In this example, VASP 6.6.1 and r2SCAN+D4 were used to calculate the ionisation energy, band gap and electron affinity for 7 films with (10-10) faces, and the results are collected in the table below. One detail to keep in mind is that the crystal structures were relaxed with r2SCAN before these calculations were made.

```
crystal         crystal structure             film  ionisation energy (eV)  band gap (eV)  electron affinity (eV)
HgS(10-10)               wurtzite           14.4 Å                   5.742            0.5                   5.197
BP(10-10)                wurtzite            8.3 Å                   5.301            0.9                   4.394
CdSe(10-10)              wurtzite            7.5 Å                   5.964            1.7                   4.233
CdTe(10-10)              wurtzite            7.9 Å                   5.556            1.8                   3.758
Al5GaN6(10-10)               P31m           14.1 Å                   6.017            3.5                   2.523
CsCdBr3(10-10)           P6_3/mmc           19.8 Å                   6.079            3.7                   2.422
SiC(10-10)               wurtzite  5.3 Å, H-capped                   5.248            3.9                   1.391
```

Within this table, knowing the ionisation energy of a crystal does not help to predict its band gap in any clear way. The highest ionisation energy belongs to CsCdBr3(10-10), at 6.079 eV. At the other end sits SiC(10-10), whose ionisation energy of 5.248 eV is the lowest in the table. Splitting the table into two groups helps. Those that contain cadmium, 3 crystals in all, average 5.866 eV in ionisation energy, compared with 5.577 eV for the rest.